**Density of states near the Fermi level and work function of films with (001) faces, as calculated**

For 12 films with (001) faces we calculated the density of states near the Fermi level and work function with rSCAN in GPAW 26.7.0, and the table collects the results. One thing to keep in mind is that the structures were relaxed with PBEsol before these calculations were done.

| crystal | crystal structure | film | DOS within 0.2 eV of the Fermi level (states/eV per atom) | work function (eV) |
|---|---|---|---|---|
| Ni(001) | fcc | 10.4 Å | 1.23 | 5.09 |
| K(001) | – | 8 Å, K at the surface | 0.89 | 2.24 |
| InAs(001) | rock salt | 14.1 Å | 0.56 | 4.72 |
| Ir3Ge2Pb(001) | – | 9 Å, Pb at the surface | 0.56 | 4.41 |
| CuAsS(001) | Pnma | 8.1 Å | 0.52 | 5.07 |
| HfTa2Si4Ge2(001) | – | 13 Å, Si at the surface | 0.43 | 4.33 |
| HfTa2Ga2Si2Ge2(001) | – | 13 Å, Ga at the surface | 0.40 | 4.17 |
| CaBi2(001) | Cmcm | 9.0 Å | 0.40 | 3.69 |
| Ga2Cu(001) | P4/mmm | 17.3 Å | 0.35 | 4.90 |
| TiSi2(001) | Cmcm | 8.9 Å | 0.31 | 4.64 |
| Al2Ru2Ge(001) | – | 14 Å, Ge at the surface | 0.24 | 4.61 |
| Ga(001) | Cmce | 11.2 Å | 0.22 | 4.24 |

Of all the crystals here, Ni(001) has the highest density of states near the Fermi level, at 1.23 states/eV per atom, and Ga(001) has the lowest, at 0.22 states/eV per atom. In this table there is no clear connection between the work function and the density of states near the Fermi level.